**Point defects in crystals that contain nitrogen and their calculated distance to the site's neighbours, change in volume per atom, substitution energy and density of states near the Fermi level**

Below are calculated values of the distance to the site's neighbours, change in volume per atom, substitution energy and density of states near the Fermi level for 11 point defects in crystals that contain nitrogen, obtained with PBEsol in VASP 6.6.1.

\begin{tabular}{lrrrrrr}
\hline
crystal & crystal structure & defect & mean distance to neighbours (Å) & change in volume (\%) & substitution energy (eV) & DOS within 0.4 eV of the Fermi level (states/eV per atom) \\
\hline
Zr4CN3 & P2/m & Se-doped, cell of 32 atoms & 2.5166 & 4.243 & 3.7 & 0.3 \\
Zr2TaNbN4 & Pmm2 & Pb-doped, cell of 32 atoms & 2.4178 & 3.035 & 6.4 & 0.3 \\
ZrTiCN & R3m & B-doped, cell of 32 atoms & 2.2659 & 0.689 & 1.0 & 0.3 \\
ScN & rock salt & Sn-doped, cell of 32 atoms & 2.2401 & 0.295 & 4.8 & 0.1 \\
HfTiN2 & P4/mmm & Zr-doped, cell of 32 atoms & 2.2110 & 0.321 & 0.2 & 0.4 \\
Hf2TiN3 & I4/mmm & Sn-doped, cell of 30 atoms & 2.2036 & 0.868 & 6.6 & 0.4 \\
HfTa2NbN4 & P-6m2 & Ti-doped, cell of 32 atoms & 2.1995 & -1.010 & -0.1 & 0.3 \\
TaMoN2 & P3m1 & W-doped, cell of 32 atoms & 2.1895 & 0.095 & 0.5 & 0.3 \\
W4MoN5 & P-6m2 & C-doped, cell of 40 atoms & 2.1732 & 0.132 & -0.3 & 0.5 \\
Nb2MoN3 & P-6m2 & V-doped, cell of 24 atoms & 2.1572 & -1.685 & 0.0 & 0.3 \\
TiN & NiAs type & C-doped, cell of 36 atoms & 2.1045 & 0.413 & 2.3 & 0.4 \\
\hline
\end{tabular}

The change in volume per atom is largest for Se-doped Zr4CN3 (4.243 %) and smallest for V-doped Nb2MoN3 (-1.685 %). As a rule, though not in every case, the crystals with a higher substitution energy are also those with a larger change in volume per atom. A counterexample is Sn-doped ScN, whose substitution energy (4.8 eV) is higher than that of B-doped ZrTiCN (1.0 eV) but whose change in volume per atom (0.295 %) is smaller than the value for B-doped ZrTiCN (0.689 %). For the 3 crystals that contain zirconium, the mean change in volume per atom comes to 2.656 %, and for the rest it comes to -0.071 %. The defect energies refer to neutral defects, with atoms exchanged with the pure elements.